**Densities for crystals of space group R3m**

The table lists densities for 10 crystals of space group R3m, calculated with PBEsol in CP2K 2026.2. Mean atomic mass is fixed by the formula, so it is not a result of these calculations.

| crystal | mean atomic mass (u) | density (g/cm³) |
|---|---|---|
| Al3In2P5 | 46.5 | 3.411 |
| Si9GeSn6 | 64.9 | 4.140 |
| SiGe9 | 68.2 | 4.846 |
| SiSn | 73.4 | 4.368 |
| GaIn4As3P2 | 81.6 | 5.109 |
| Si3Sn7 | 91.5 | 4.848 |
| TaCu3TeSe3 | 92.0 | 6.631 |
| CdHg3Se4 | 128.8 | 7.283 |
| Au2IBr | 150.2 | 8.141 |
| Hg5Te3Se2 | 154.4 | 7.737 |

Of all crystals here, Au2IBr has the highest density and Al3In2P5 the lowest. Crystals with a higher mean atomic mass mostly have a higher density as well. An exception: SiSn has a higher mean atomic mass than SiGe9 (73.4 u against 68.2 u), while its density is lower (4.368 g/cm³ against 4.846 g/cm³). The less dense crystal is SiSn, despite its heavier atoms. Its volume per atom of 27.90 Å³, against 23.36 Å³ for SiGe9, outweighs the extra mass. Mean density: 7.217 g/cm³ for the 3 crystals that contain selenium, 4.980 g/cm³ for the rest.